### On the densities of states near the Fermi level of crystals that contain hafnium

The table lists densities of states near the Fermi level for 9 crystals that contain hafnium, calculated with PBE in FLEUR. Prior to these runs, each structure was relaxed with PBEsol. Only the mean atomic mass is not a calculated quantity, as it is set by the formula.

```
crystal   structure  DOS within 0.2 eV of the Fermi level (states/eV per atom)  mean atomic mass (u)
HfTi3C4      P4/mmm                                                      0.150                  46.3
HfTa2O6       P-3m1                                                      0.287                  70.7
HfNbB2         R-3m                                                      0.370                  73.3
HfTiN          Cmmm                                                      0.446                  80.1
HfC       rock salt                                                      0.142                  95.3
Hf2TaC2N      P-3m1                                                      0.248                  96.0
HfWN2         P-6m2                                                      0.163                  97.6
Hf4WSi5        R-3m                                                      0.282                 103.8
ZrHf          P-3m1                                                      0.898                 134.9
```

In this set, the density of states near the Fermi level does not follow the mean atomic mass in any clear way. Values of density of states near the Fermi level run from 0.142 states/eV per atom (HfC) up to 0.898 states/eV per atom (ZrHf). Mean density of states near the Fermi level: 0.180 states/eV per atom for the 3 crystals that contain carbon, 0.408 states/eV per atom for the others.